## Calculated Fermi velocities of crystals that contain nitrogen

This section collects Fermi velocities for 10 crystals that contain nitrogen. The values are results of optB88-vdW calculations carried out with Quantum ESPRESSO. Before these calculations, all structures were relaxed with PBE. The mean atomic mass listed in the table is not a calculated result. It follows directly from the chemical formula.

```
crystal,structure,mean Fermi velocity (×10⁵ m/s),mean atomic mass (u)
ZrMoN2,R-3m,4.602,53.80
WN,WC type,6.951,98.92
TiMoN2,R-3m,5.159,42.96
Hf2CN,P4/mmm,8.862,95.75
MoN,NiAs type,3.469,54.98
TiN,rock salt,6.892,30.94
TaN,NiAs type,4.044,97.48
ZrHfCN,P3m1,5.080,73.93
MoN,WC type,6.198,54.98
NbN,NiAs type,4.474,53.46
```

Among these crystals, Hf2CN has the highest Fermi velocity (8.862 ×10⁵ m/s), while MoN (NiAs type) has the lowest (3.469 ×10⁵ m/s). In this table, the mean atomic mass and the Fermi velocity show no clear relation to each other. WN and TaN have nearly the same mean atomic mass (98.92 u and 97.48 u), but their Fermi velocity differs clearly: 6.951 ×10⁵ m/s against 4.044 ×10⁵ m/s.